Net spin moments per atom of crystals that contain chromium

The table lists the net spin moments per atom of 18 crystals that contain chromium, calculated with PBEsol in VASP. The mean atomic mass is fixed by the formula and does not depend on the calculations.

| crystal | structure | mean atomic mass (u) | net moment per atom (μB) |
|---|---|---|---|
| Ti2Cr2MoN5 | R3m | 36.57 | 0.457 |
| CrSb2 | Pnn2 | 98.51 | 0.000 |
| K3NaCrCl6 | R-3m | 36.82 | 0.364 |
| Cr2S3 | R-3 | 40.03 | 0.000 |
| La2CrNiO6 | Fm-3m | 48.45 | 0.400 |
| MgCr4O8 | R-3m | 27.71 | 0.769 |
| Cr3Ag2TeSe6 | P-62m | 81.10 | 0.148 |
| BaCrO3 | cubic perovskite | 47.46 | 0.398 |
| CaCr2O4 | spinel | 29.72 | 0.857 |
| TiCr2S4 | C2/m | 40.01 | 0.842 |
| Zr2Ta3CrN6 | P3m1 | 71.78 | 0.196 |
| Sr2HfCrO6 | Fm-3m | 50.17 | 0.200 |
| CrIn2O4 | spinel | 49.38 | 0.000 |
| HfCrNO | R3m | 65.12 | 0.250 |
| Cr4AlSnC2 | P-6m2 | 47.21 | 0.120 |
| KCrF3 | I4/mcm | 29.62 | 0.800 |
| CrPt2W5 | P-4m2 | 170.17 | 0.099 |
| LaCrO3 | Pnma | 47.78 | 0.600 |

The mean atomic mass is almost equal for Cr2S3 and TiCr2S4, at 40.03 u and 40.01 u, yet their net spin moment per atom differs clearly, 0.000 μB against 0.842 μB. Where the mean atomic mass is higher, the net spin moment per atom is mostly smaller.

HfCrNO and Cr2S3 run against this: HfCrNO has the higher mean atomic mass (65.12 u against 40.03 u), yet its net spin moment per atom is larger, 0.250 μB against 0.000 μB. Cr3Ag2TeSe6 and CrIn2O4 also run against the tendency. The mean atomic mass of Cr3Ag2TeSe6 is higher (81.10 u versus 49.38 u), but its net spin moment per atom is larger than that of CrIn2O4 (0.148 μB versus 0.000 μB).